### Table of formation energy and mean nearest-neighbour distance for crystals of space group Pmmn

For 10 crystals of space group Pmmn, the formation energy and mean nearest-neighbour distance were calculated with PBEsol using VASP. The results are collected in the following table.

\begin{tabular}{lrr}
\hline
crystal & formation energy (eV/atom) & mean nearest-neighbour distance (Å) \\
\hline
Cu2AgSn & 0.0095 & 2.6993 \\
PtRu5 & 0.0077 & 2.6170 \\
In3Sn & 0.0064 & 3.2543 \\
Zn2SeS & -0.4686 & 2.5187 \\
CoPdSi2 & -0.5053 & 2.3578 \\
TiNiSi2 & -0.5879 & 2.3702 \\
LiAuAsCl & -0.7118 & 2.4787 \\
Nb2CN & -0.9449 & 2.1824 \\
RbV2O5 & -2.4332 & 1.8740 \\
Hf2SiSnO8 & -2.8664 & 1.9131 \\
\hline
\end{tabular}

In general, the formation energy is higher where the mean nearest-neighbour distance is larger. A counterexample is provided by LiAuAsCl and CoPdSi2. The former has the larger mean nearest-neighbour distance, 2.4787 Å as opposed to 2.3578 Å, but the lower formation energy, −0.7118 eV/atom as opposed to −0.5053 eV/atom. Among the entries, Cu2AgSn has the highest formation energy, at 0.0095 eV/atom, and Hf2SiSnO8 has the lowest formation energy, at −2.8664 eV/atom.